Summary of band gap and density in crystals that contain zinc

The table lists band gap and density for 20 crystals that contain zinc, calculated with PBEsol in VASP 6.6.1. The mean atomic mass is taken from the formula rather than computed. Some of these crystals exist only on paper, and calculations of this kind do not show which can be made.

| crystal | structure | band gap (eV) | density (g/cm³) | mean atomic mass (u) |
|---|---|---|---|---|
| Hf3ZnGa3Co2 | P-6 | 0.000 | 11.2 | 103.1 |
| HfZn2Ga | P4/mmm | 0.000 | 10.0 | 94.7 |
| ZnCu | R-3m | 0.000 | 8.6 | 64.5 |
| ZnIn2 | I4/mcm | 0.000 | 7.6 | 98.3 |
| La2ZnSi2Pb | Imm2 | 0.000 | 7.1 | 101.1 |
| SrZnSn2O6 | R3 | 1.639 | 6.3 | 48.6 |
| ZnPbTe2 | P-4m2 | 0.173 | 6.1 | 131.9 |
| ZnGeN2 | Pmn2_1 | 0.000 | 6.0 | 41.5 |
| ZnSe | P6_422 | 0.633 | 5.9 | 72.2 |
| Sc4ZnPb | P-6m2 | 0.000 | 5.8 | 75.4 |
| SrZn2SbAs | P3m1 | 0.000 | 5.7 | 83.0 |
| Ba2ZnCuO4 | P4/mmm | 0.000 | 5.7 | 58.4 |
| MgZn3Cd2O6 | R3 | 0.607 | 5.7 | 45.1 |
| ZnBeTeSe | Pmm2 | 1.406 | 5.3 | 70.2 |
| ZnBeTeSe | Ima2 | 1.475 | 5.3 | 70.2 |
| ZrZnBr6 | R-3 | 1.807 | 4.8 | 79.5 |
| CaZnTeSe | P3m1 | 1.434 | 4.1 | 78.0 |
| Mg3Zn3Se4S2 | Pmn2_1 | 1.960 | 3.9 | 54.1 |
| MgZnSiO4 | Cm | 2.343 | 3.9 | 26.0 |
| ZnF2 | P6_222 | 4.144 | 2.5 | 34.5 |

Broadly, a crystal with a higher density has a smaller band gap. This does not hold for SrZnSn2O6 and SrZn2SbAs. Although SrZnSn2O6 has the higher density (6.3 g/cm³ against 5.7 g/cm³), its band gap of 1.639 eV is larger than the 0.000 eV of SrZn2SbAs.